**Survey of point defects in crystals that contain oxygen: change in volume per atom and distance to the site's neighbours**

Below are 9 point defects in crystals that contain oxygen with their change in volume per atom and distance to the site's neighbours. Every value comes from a PET-OMat-S calculation in UPET.

| crystal | crystal structure | defect | change in volume (%) | mean distance to neighbours (Å) |
|---|---|---|---|---|
| MgZnO2 | R-3m | Sb-doped, −1.6% biaxial strain in the (0001) plane, cell of 28 atoms | 3.795 | 2.2883 |
| Ba2H3NO6 | P-62m | K-doped, cell of 24 atoms | 1.953 | 3.0166 |
| NaLaScNbO6 | C2/m | Ba-doped, cell of 40 atoms | 1.206 | 2.7882 |
| HfO2 | P4_2/nmc | 25% N, +1% biaxial strain in the (001) plane | 1.149 | 2.1541 |
| SiSn3O8 | Cmmm | Sb-doped, cell of 24 atoms | 0.753 | 2.0608 |
| ZrHfTi2O8 | Imm2 | V-doped, cell of 36 atoms | -0.158 | 1.9861 |
| Ba2ZrO4 | I4/mmm | Ta-doped, cell of 35 atoms | -0.793 | 2.0261 |
| AlGa2InO6 | Cm | Si-doped, cell of 30 atoms | -1.107 | 1.6667 |
| GeSn3O8 | P2 | Ti-doped, cell of 24 atoms | -2.092 | 1.9888 |

Crystals with a larger distance to the site's neighbours mostly have a larger change in volume per atom as well. Compare K-doped Ba2H3NO6 with Sb-doped MgZnO2: a larger distance to the site's neighbours for K-doped Ba2H3NO6 (3.0166 Å against 2.2883 Å) comes with a smaller change in volume per atom (1.953 % against 3.795 %).